# Hydrogen interstitials and their calculated defect formation energy and maximum shift of a host atom

The following table reports calculated defect formation energy and maximum shift of a host atom for 14 hydrogen interstitials. The calculations were made with PBEsol, and VASP was used throughout.

| crystal | crystal structure | defect | defect formation energy (eV) | max. shift of a host atom (Å) |
|---|---|---|---|---|
| LaH2 | fluorite | H interstitial, cell of 49 atoms | −0.6 | 0.04 |
| Al2Ni | P-3m1 | H interstitial, cell of 28 atoms | 0.1 | 0.05 |
| ZrAl6W | C2/m | H interstitial, +1% biaxial strain in the (001) plane, cell of 25 atoms | 0.3 | 0.07 |
| Fe | bcc | H interstitial, cell of 33 atoms | 0.2 | 0.08 |
| Y2NiRu3 | R-3m | H interstitial, cell of 25 atoms | 0.0 | 0.11 |
| CoPtO2 | R-3m | H interstitial, cell of 29 atoms | 0.3 | 0.11 |
| KHgAs | P6_3/mmc | H interstitial, cell of 25 atoms | 0.7 | 0.11 |
| TiNbCN | R3m | H interstitial, cell of 29 atoms | 1.5 | 0.15 |
| Si5SnC6 | P3m1 | H interstitial, cell of 49 atoms | 1.9 | 0.18 |
| InCuO2 | P6_3/mmc | H interstitial, cell of 33 atoms | 0.5 | 0.19 |
| BeGeAs2 | P3m1 | H interstitial, cell of 37 atoms | 0.8 | 0.33 |
| TiSn3O8 | Cmmm | H interstitial, cell of 25 atoms | 0.4 | 0.33 |
| Ga4As3P | P-43m | H interstitial, cell of 33 atoms | 1.7 | 0.48 |
| Fe3CoF8 | Cmmm | H interstitial, cell of 25 atoms | 1.5 | 0.52 |

Taken as a whole, the table shows a higher defect formation energy for crystals whose maximum shift of a host atom is larger. Compare the H interstitial in TiSn3O8 and the H interstitial in TiNbCN: the maximum shift of a host atom is larger for the H interstitial in TiSn3O8 (0.33 Å against 0.15 Å), whereas the defect formation energy of the H interstitial in TiSn3O8 is lower (0.4 eV against 1.5 eV). This does not follow the tendency. The 3 crystals that contain arsenic have a mean maximum shift of a host atom of 0.31 Å, while the remaining crystals have a mean of 0.17 Å. At the upper end of the range in maximum shift of a host atom stands the H interstitial in Fe3CoF8, with 0.52 Å. At the lower end stands the H interstitial in LaH2, with 0.04 Å. The defects are neutral, and their energies refer to atoms exchanged with the pure elements.